**Distance to the site's neighbours and change in volume per atom of zirconium-doped crystals that contain selenium**

For 6 zirconium-doped crystals that contain selenium, the table gives the distance to the site's neighbours and change in volume per atom as obtained from r2SCAN+D3(BJ) calculations carried out with the unnamed code.

| crystal | crystal structure | defect | mean distance to neighbours (Å) | change in volume (%) |
|---|---|---|---|---|
| SnSe2 | CdI2 type | Zr-doped, cell of 27 atoms | 2.7159 | 0.4 |
| InSe | P6_3/mmc | Zr-doped, cell of 32 atoms | 2.6788 | -0.6 |
| Hf2TeSeS2 | P3m1 | Zr-doped, cell of 24 atoms | 2.6365 | 0.1 |
| MoSe2 | P6_3/mmc | Zr-doped, cell of 24 atoms | 2.6187 | 2.0 |
| TiSnSeS3 | P3m1 | Zr-doped, cell of 36 atoms | 2.6115 | 1.3 |
| Cu2ZnSnSe4 | I-42m | Zr-doped, cell of 40 atoms | 2.5528 | -0.2 |

Knowing the change in volume per atom of a crystal in this table tells us little about its distance to the site's neighbours. Of the crystals listed, Zr-doped SnSe2 has the largest distance to the site's neighbours, 2.7159 Å, and Zr-doped Cu2ZnSnSe4 the smallest, 2.5528 Å.